Computed mean nearest-neighbour distance and density for crystals of space group P2/m

The table collects PBEsol results from SIESTA 5.4.2 for the mean nearest-neighbour distance and density of 14 crystals of space group P2/m. Only the mean atomic mass derives from the formula itself, not from the calculations.

| crystal | mean nearest-neighbour distance (Å) | density (g/cm³) | mean atomic mass (u) |
|---|---|---|---|
| W3Mo | 2.726 | 17.1 | 161.9 |
| HfW2N3 | 2.151 | 15.5 | 98.0 |
| AlWMo2 | 2.662 | 10.9 | 100.7 |
| CuAu3Si4 | 2.484 | 9.4 | 95.8 |
| VPtTe4 | 2.701 | 8.3 | 126.1 |
| TiRuW2O8 | 1.942 | 8.3 | 53.7 |
| BaSrPb4 | 3.184 | 8.2 | 175.6 |
| Al2RhRu | 2.562 | 8.1 | 64.5 |
| TiMo2N3 | 2.113 | 8.0 | 47.0 |
| Al3Cu2Ag | 2.619 | 6.1 | 52.7 |
| HfTi3O8 | 1.970 | 5.7 | 37.5 |
| ZrSi3O8 | 1.823 | 4.6 | 25.3 |
| Al5In | 2.836 | 3.9 | 41.6 |
| Sr3Mg3N4 | 2.198 | 3.6 | 39.2 |

The data show a broad trend in which the mean nearest-neighbour distance is larger where the mean atomic mass is higher. HfW2N3 departs from this trend: its mean atomic mass is higher than that of Al5In (98.0 u against 41.6 u), yet its mean nearest-neighbour distance is smaller (2.151 Å against 2.836 Å). The largest mean nearest-neighbour distance belongs to BaSrPb4, with 3.184 Å. At the other end, the mean nearest-neighbour distance of ZrSi3O8 is smallest, with 1.823 Å.